How crystals that contain palladium differ in density, formation energy and volume per atom

For 11 crystals that contain palladium, the density, formation energy and volume per atom shown below come from calculations with BEEF-vdW, run in VASP 6.6.1.

| crystal | density (g/cm³) | formation energy (eV/atom) | volume per atom (Å³) |
|---|---|---|---|
| Ti4PdPt3Ge4 (P-43m) | 9.014 | −0.71 | 18.0 |
| Ti4Pd3PtGe4 (P-43m) | 7.694 | −0.58 | 17.9 |
| Hf3Pd5 (P4/mmm) | 12.519 | −0.75 | 17.7 |
| Ti3Pd2 (I4/mmm) | 7.215 | −0.38 | 16.4 |
| Ti3Pd (Pm-3n) | 6.358 | −0.30 | 16.3 |
| Ti3Pd5 (P4/mmm) | 8.812 | −0.56 | 15.9 |
| PdPtSi2 (Pmc2_1) | 9.671 | −0.52 | 15.4 |
| Fe2PdPt5 (I4/mmm) | 16.343 | −0.18 | 15.2 |
| CuPd2Ge (Heusler) | 9.876 | −0.29 | 14.7 |
| V3Pd2 (I4/mmm) | 8.458 | −0.20 | 14.4 |
| NiPdGe (P4/nmm) | 9.311 | −0.43 | 14.1 |

As a rule, the volume per atom falls as the formation energy rises in this table. The tendency has exceptions, among them Fe2PdPt5 and NiPdGe. Although the formation energy of Fe2PdPt5 is higher, at −0.18 eV/atom against −0.43 eV/atom, its volume per atom is larger: 15.2 Å³ against 14.1 Å³. The comparison of Ti3Pd2 with Ti3Pd5 runs against the trend as well. Although Ti3Pd2 has the higher formation energy (−0.38 eV/atom versus −0.56 eV/atom), the volume per atom of Ti3Pd2, at 16.4 Å³, is larger than the 15.9 Å³ found for Ti3Pd5. Looking at volume per atom alone, Ti4PdPt3Ge4 leads with 18.0 Å³, and NiPdGe trails with 14.1 Å³. The 5 crystals that contain titanium have a mean volume per atom of 16.9 Å³, the others one of 15.2 Å³.